**Results for crystals of two elements: calculated density and volume per atom**

Listed below are the density and volume per atom of 12 crystals of two elements, as obtained from calculations at the PET-MAD-S 1.6+D3(BJ) level with UPET. The mean atomic mass given in the table is not a calculated quantity. It follows directly from the chemical formula.

| crystal | structure | density (g/cm³) | mean atomic mass (u) | volume per atom (Å³) |
|---|---|---|---|---|
| BiTe | P-3m1 | 8.029 | 168.3 | 34.80 |
| GeSe2 | Ibam | 4.385 | 76.9 | 29.10 |
| InS | R3m | 4.655 | 73.4 | 26.19 |
| BaO | rock salt | 6.055 | 76.7 | 21.02 |
| WS2 | R3m | 7.685 | 82.7 | 17.86 |
| BeSe | wurtzite | 4.309 | 44.0 | 16.95 |
| BSe | P-3m1 | 4.751 | 44.9 | 15.69 |
| Ru2Si3 | P-4c2 | 7.014 | 57.3 | 13.56 |
| BS | P-3m1 | 2.641 | 21.4 | 13.48 |
| In2O3 | R-3c | 7.297 | 55.5 | 12.64 |
| HfO2 | Pca2_1 | 10.530 | 70.2 | 11.06 |
| FeSi | P2_13 | 6.608 | 42.0 | 10.55 |

Crystals with a larger volume per atom tend to have a higher mean atomic mass as well, although the trend is not without exceptions. An exception is BeSe. Its volume per atom (16.95 Å³) is larger than that of HfO2 (11.06 Å³), yet its mean atomic mass, 44.0 u, is lower than the 70.2 u of HfO2. The comparison of InS with WS2 gives a further exception. With 26.19 Å³, the volume per atom of InS is larger than the 17.86 Å³ of WS2, whereas the mean atomic mass of InS, at 73.4 u, is lower than that of WS2, at 82.7 u. With a volume per atom of 34.80 Å³, BiTe stands at the top of the set. FeSi stands at the bottom, with 10.55 Å³.